# Crystals of space group F-43m: calculated effective electron mass and band gap

Here we compare 9 crystals of space group F-43m in terms of their effective electron mass and band gap. The values were computed with GLLB-SC, using GPAW 26.7.0. These calculations start from structures previously relaxed with PBEsol. The mean atomic mass is included for reference. It comes from the formula, not from the calculations.

```
crystal     electron mass (mₑ)  mean atomic mass (u)  band gap (eV)
Si5PbN8                   0.24                  32.8          3.596
SiGe5N8                   0.39                  35.9          3.773
Si5GeN8                   0.40                  23.2          5.740
BaNaZrBiO6                0.40                  55.7          3.364
Si5SnN8                   0.50                  26.5          5.795
HfSi5N8                   0.53                  30.8          5.708
ZrSi5N8                   0.55                  24.6          5.622
HfSiO4                    0.69                  45.1          9.554
ZrSiO4                    0.71                  30.6          9.109
```

The band gap and the effective electron mass broadly go together: where the band gap is larger, the effective electron mass is usually larger as well. One exception is Si5GeN8: its band gap of 5.740 eV is larger than that of ZrSi5N8 (5.622 eV), but its effective electron mass, 0.40 mₑ, is smaller than the 0.55 mₑ of ZrSi5N8.